Calculated density, elastic constant C12, elastic constant C13 and Young's modulus across crystals of space group P4/mmm that contain carbon

We computed density, elastic constant C12, elastic constant C13 and Young's modulus with SevenNet-0 in SevenNet for 15 crystals of space group P4/mmm that contain carbon, and the table gives the results.

```
crystal,density (g/cm³),C12 (GPa),C13 (GPa),Young's modulus (GPa)
TaMoC2,11.436,278.75,230,184.90
TaVC2,10.378,308.23,166,287.01
Nb2CN,7.862,323.60,152,312.21
ZrHfCO,10.010,234.98,148,282.31
Mn2FeSnC,8.265,137.79,138,139.78
ZrHfCN,9.862,206.57,131,328.19
CrInCN,6.818,130.51,131,176.17
Ti2CN,5.129,196.32,128,398.27
TiTaC2,9.753,264.40,125,344.46
HfTiCO,9.434,234.11,124,251.72
Cd2Fe6CN,8.355,121.88,122,166.84
HfTiCN,9.440,276.49,101,368.78
Mn6GaCdC2,7.511,91.64,94,101.40
HfTiAsC,8.391,183.23,86,219.71
FePbCO2,8.591,88.37,67,93.52
```

On the whole, the elastic constant C12 follows the Young's modulus: a crystal with a higher Young's modulus usually has a higher elastic constant C12. The tendency does not hold for Ti2CN compared with TaMoC2. Although the Young's modulus of Ti2CN is higher, at 398.27 GPa against 184.90 GPa, its elastic constant C12 of 196.32 GPa is lower than the 278.75 GPa of TaMoC2.